# Work function, density of states near the Fermi level and mean nearest-neighbour distance of films with (100) faces from calculation

For 15 films with (100) faces, the work function, density of states near the Fermi level and mean nearest-neighbour distance given in the table were obtained from PBEsol calculations performed with VASP 6.6.1.

| crystal | crystal structure | film | work function (eV) | DOS within 0.2 eV of the Fermi level (states/eV per atom) | mean nearest-neighbour distance (Å) |
|---|---|---|---|---|---|
| RuAsN(100) | Pmn2_1 | 8.5 Å | 4.46 | 0.44 | 1.941 |
| Si5Ge3C2(100) | I-4m2 | 7.2 Å | 4.75 | 0.20 | 2.131 |
| ZrHfC2(100) | P4/nmm | 6.6 Å | 3.22 | 0.29 | 2.168 |
| Si7C(100) | C2/m | 3.7 Å | 4.78 | 0.52 | 2.173 |
| CrP2(100) | C2/m | 10.6 Å | 4.65 | 0.45 | 2.292 |
| ZrCo2Si2(100) | I4/mmm | 7.4 Å | 4.58 | 1.01 | 2.322 |
| GaNiIrBi(100) | Pmn2_1 | 7.8 Å | 4.28 | 0.58 | 2.486 |
| WMo5(100) | P2/m | 5.4 Å | 4.07 | 1.22 | 2.516 |
| RuRe3(100) | Imm2 | 5.5 Å | 4.75 | 0.96 | 2.529 |
| LaInRh2Sb(100) | I4mm | 4.4 Å | 4.06 | 0.55 | 2.581 |
| Ta2W(100) | Fmmm | 6.4 Å | 4.04 | 1.43 | 2.626 |
| CoAg2Sn(100) | P4/nmm | 8.2 Å | 4.51 | 0.87 | 2.635 |
| ZrCuSn2(100) | P4/nmm | 4.1 Å | 4.28 | 0.47 | 2.648 |
| NbMo(100) | Cmmm | 12.8 Å | 3.82 | 0.96 | 2.694 |
| La2Sb(100) | I4/mmm | 4.6 Å | 2.75 | 1.83 | 3.182 |

In general, a larger mean nearest-neighbour distance goes along with a higher density of states near the Fermi level in this set. This trend does not hold for every pair, however. Of ZrCuSn2(100) and ZrCo2Si2(100), ZrCuSn2(100) has the larger mean nearest-neighbour distance (2.648 Å against 2.322 Å), yet its density of states near the Fermi level (0.47 states/eV per atom) is lower than that of ZrCo2Si2(100) (1.01 states/eV per atom). An additional exception appears for CoAg2Sn(100) and WMo5(100), where the larger mean nearest-neighbour distance belongs to CoAg2Sn(100) (2.635 Å, as opposed to 2.516 Å) even though the density of states near the Fermi level of CoAg2Sn(100) is lower (0.87 states/eV per atom compared with 1.22 states/eV per atom). Ta2W(100) and ZrCuSn2(100) are almost equal in mean nearest-neighbour distance, at 2.626 Å and 2.648 Å, but their densities of states near the Fermi level of 1.43 states/eV per atom and 0.47 states/eV per atom are clearly distinct. Averaged over the 3 crystals that contain carbon, the density of states near the Fermi level is 0.34 states/eV per atom, compared with 0.90 states/eV per atom for the others.